# Lattice parameter c and Young's modulus of crystals of space group R-3c

For 6 crystals of space group R-3c, we calculate the lattice parameter c and Young's modulus with r2SCAN+rVV10, running the calculations in the unnamed code, and collect the results in the table below.

\begin{tabular}{lrr}
\hline
crystal & c (Å) & Young's modulus (GPa) \\
\hline
In2S3 & 17.64 & 76.01 \\
Al2S3 & 16.33 & 153.04 \\
InBO3 & 15.42 & 204.77 \\
Sc2O3 & 14.17 & 232.93 \\
GaBO3 & 14.13 & 304.40 \\
Al2O3 & 12.98 & 412.28 \\
\hline
\end{tabular}

Sort the table by lattice parameter c, and the order by Young's modulus runs precisely backwards. The Young's modulus ranges from 76.01 GPa for In2S3 up to 412.28 GPa for Al2O3.